**Calculated lattice parameter a and density for crystals of space group P-4m2 that contain nitrogen**

These 8 crystals of space group P-4m2 that contain nitrogen are listed with their lattice parameter a and density, which we calculated with PET-MAD-S 1.6+D3(BJ) in UPET. Unlike the other columns, the mean atomic mass is fixed by the formula rather than calculated.

```
crystal     mean atomic mass (u)   a (Å)  density (g/cm³)
AlBN2                       16.5  2.7852             3.43
Sc2AlInN4                   36.0  3.3826             4.41
Ga2PN                       46.1  3.5196             5.05
GaBN2                       27.1  2.8113             5.43
Ba2Ti2N3F3                  46.9  4.0380             5.73
Ba2Zr2N3F3                  55.6  4.2357             5.89
GaIn5N6                     60.7  3.4511             6.86
Ba2Hf2N3F3                  73.1  4.2101             7.91
```

A higher mean atomic mass usually comes with a larger lattice parameter a here, with some exceptions. GaIn5N6 breaks this: its mean atomic mass is higher than that of Ba2Ti2N3F3, 60.7 u against 46.9 u, yet its lattice parameter a is smaller, 3.4511 Å against 4.0380 Å.

The largest lattice parameter a belongs to Ba2Zr2N3F3, at 4.2357 Å, and the smallest lattice parameter a to AlBN2, at 2.7852 Å. Here only one element changes, down a group, but the lattice parameter a neither rises nor falls all the way: Ba2Ti2N3F3 4.0380 Å, Ba2Zr2N3F3 4.2357 Å, Ba2Hf2N3F3 4.2101 Å. For the 3 crystals that contain fluorine, the mean lattice parameter a comes to 4.1613 Å. The others average 3.1900 Å.